### Calculated transverse speed of sound, product of resistivity and mean free path and Drude plasma energy of elemental crystals

We report here the transverse speed of sound, product of resistivity and mean free path and Drude plasma energy of 11 elemental crystals, as calculated at the PBE level in VASP 6.6.1.

```
crystal	structure	transverse speed of sound (km/s)	resistivity × mean free path (×10⁻¹⁶ Ω m²)	Drude plasma energy (eV)
Tl	hcp	0.707	11.67	7.1
Au	fcc	1.000	8.64	8.8
Au	I4/mmm	1.004	8.72	8.7
La	fcc	1.542	7.93	5.3
Ag	hcp	1.662	8.60	8.9
Ag	P6_3/mmc	1.667	8.80	8.8
Ir	hcp	2.571	3.92	9.1
Ti	fcc	2.828	5.49	5.8
Co	fcc	3.355	4.56	7.4
Tc	hcp	3.540	4.91	8.1
Ru	hcp	4.044	4.70	8.6
```

A larger product of resistivity and mean free path is, on the whole, accompanied by a lower transverse speed of sound. This tendency is not without exceptions. Tc has a larger product of resistivity and mean free path than Ir (4.91 ×10⁻¹⁶ Ω m² against 3.92 ×10⁻¹⁶ Ω m²), yet its transverse speed of sound is higher (3.540 km/s against 2.571 km/s). At 4.044 km/s, the transverse speed of sound of Ru is the highest in the set. The lowest value, 0.707 km/s, belongs to Tl.